We compute the effective electron mass and band gap of 17 crystals that contain silicon with rSCAN, using VASP 6.6.1, and collect the results in the table. A relaxation with r2SCAN precedes these calculations and fixes the structures. The formula alone fixes the mean atomic mass, so the calculations do not affect it.

| crystal | mean atomic mass (u) | electron mass (mₑ) | band gap (eV) |
|---|---|---|---|
| HfSiC2 (P3m1) | 57.6 | 0.71 | 1.39 |
| Hf2SiGeO8 (I-4) | 48.8 | 1.42 | 5.22 |
| HfSiSn2O8 (Pmmm) | 47.7 | 0.31 | 2.29 |
| Si2SnPbO8 (Pm) | 42.5 | 0.32 | 1.27 |
| CsLaSi2O6 (P4/mmm) | 42.4 | 0.27 | 2.07 |
| ZrHfSiGeO8 (I-4) | 41.5 | 2.92 | 4.86 |
| HfSi3Ge2N8 (C2) | 37.1 | 0.45 | 2.56 |
| SiGe5N8 (R-3m) | 35.9 | 0.39 | 2.69 |
| Si2SnN4 (P2_1/m) | 33.0 | 0.41 | 2.67 |
| Si2GeSnO8 (Pm) | 31.3 | 0.36 | 3.09 |
| HfSi2CO8 (P3) | 31.2 | 0.66 | 5.37 |
| ScGaSiGeO7 (P1) | 29.8 | 0.46 | 4.60 |
| HfAl4Si2GeO14 (Cm) | 29.1 | 0.52 | 4.64 |
| SiGeN2O (P2_1) | 28.9 | 0.42 | 4.41 |
| Sc2SiGeO7 (Cm) | 27.5 | 2.14 | 5.02 |
| ZrSi3O8 (P-4m2) | 25.3 | 0.73 | 5.18 |
| Si3GeO8 (P-4m2) | 23.7 | 0.58 | 5.55 |

- ZrHfSiGeO8 shows the largest effective electron mass in the table (2.92 mₑ), while CsLaSi2O6 shows the smallest (0.27 mₑ).
- Crystals with a larger effective electron mass mostly have a larger band gap as well.
- One exception involves HfSiC2 and Si2GeSnO8. The effective electron mass of HfSiC2 is larger (0.71 mₑ against 0.36 mₑ), but its band gap is smaller (1.39 eV against 3.09 eV).